Calculated density and lattice parameter a of crystals of space group R32 that contain molybdenum

For 13 crystals of space group R32 that contain molybdenum I computed the density and lattice parameter a with PBEsol in VASP 6.6.1. The table gives the results.

| crystal | density (g/cm³) | a (Å) |
|---|---|---|
| Zr3Mo3Si2 | 7.7 | 7.24 |
| Nb3Al2Mo3 | 8.1 | 7.12 |
| Ru5Mo3 | 11.5 | 6.81 |
| Co2Ru3Mo3 | 11.0 | 6.66 |
| Cr3Mo3Si2 | 8.1 | 6.62 |
| Co5Mo3 | 10.1 | 6.37 |
| Mo3As2P | 8.5 | 5.69 |
| Mo3P2C | 7.8 | 5.41 |
| NaLiMo2O6 | 4.8 | 5.33 |
| AlMo2N3 | 7.6 | 4.91 |
| CrWMoN3 | 11.0 | 4.86 |
| CrMo2N3 | 8.6 | 4.83 |
| PtMo2 | 14.2 | 4.80 |

At the top of the range in lattice parameter a is Zr3Mo3Si2 with 7.24 Å, at the bottom PtMo2 with 4.80 Å. Knowing the density of a crystal here says little about its lattice parameter a. Split by whether they contain nitrogen, the crystals give mean lattice parameters a of 4.87 Å (the 3 that do) and 6.21 Å (the rest). Zr3Mo3Si2 and AlMo2N3 are almost equal in density, at 7.7 g/cm³ and 7.6 g/cm³. Their lattice parameters a, 7.24 Å and 4.91 Å, are clearly apart.